I ran PET-OMat-S+D3(BJ) calculations in UPET 0.3.1 for 16 crystals of space group I-42d, and the table below gives the volume per atom and density that came out of them. The column with the mean atomic mass needs no calculation, as it is fixed by the formula.

```
crystal  volume per atom (Å³)  density (g/cm³)  mean atomic mass (u)
SiS2                     21.3              2.4                 30.74
GaAlP2                   20.2              3.3                 39.66
LiAlSe2                  22.5              3.5                 47.97
MgGeAs2                  24.6              4.2                 61.69
ZnGeP2                   19.7              4.2                 49.99
ZnSnP2                   22.3              4.6                 61.51
ZnSiAs2                  21.4              4.7                 60.83
In2AsP                   27.0              5.2                 83.88
CuPN2                     9.5              5.4                 30.63
CdSnAs2                  28.4              5.6                 95.24
ZnSnSb2                  31.4              5.7                106.90
CuBSe2                   16.6              5.8                 58.07
GaCuTe2                  26.9              6.0                 97.12
AlAuTe2                  29.6              6.7                119.79
CdSiBi2                  33.6              6.9                139.61
TlCuSe2                  25.4              7.0                106.47
```

The density and the mean atomic mass broadly go together here, so that a higher density usually comes with a higher mean atomic mass. Not every pair fits, though. CuPN2 has a density of 5.4 g/cm³ and MgGeAs2 one of 4.2 g/cm³, so CuPN2 is the one with the higher density, and still its mean atomic mass of 30.63 u is lower than the 61.69 u of MgGeAs2. You might expect MgGeAs2 to be denser than CuPN2, given its heavier atoms. It is less dense because those atoms take up more room, 24.6 Å³ per atom against 9.5 Å³. As density is the mean atomic mass divided by the volume per atom, the volume difference outweighs the mass difference. The mean density is 6.0 g/cm³ for the 4 crystals that contain copper and 4.8 g/cm³ for all the others. The highest density belongs to TlCuSe2 and the lowest density belongs to SiS2, with values of 7.0 g/cm³ and 2.4 g/cm³.